Here we collect 7 crystals that contain copper and their density and Fermi velocity. Every value was calculated with PBEsol, using VASP.

| crystal | structure | density (g/cm³) | mean Fermi velocity (×10⁵ m/s) |
|---|---|---|---|
| TiCu2Mo | P4mm | 8.2 | 2.2 |
| ZrTaCu | I4mm | 11.0 | 3.3 |
| TiZnCu2 | Heusler | 7.7 | 4.4 |
| Cu2SeS | R3m | 5.4 | 4.8 |
| TaCu2 | Immm | 12.6 | 5.1 |
| CuRhSbAs | P3m1 | 8.6 | 5.6 |
| MnCuTeSe | R3m | 7.1 | 6.1 |

There is no clear pattern linking the density to the Fermi velocity in this table. In terms of density, Cu2SeS sits at the low end with 5.4 g/cm³ and TaCu2 at the high end with 12.6 g/cm³.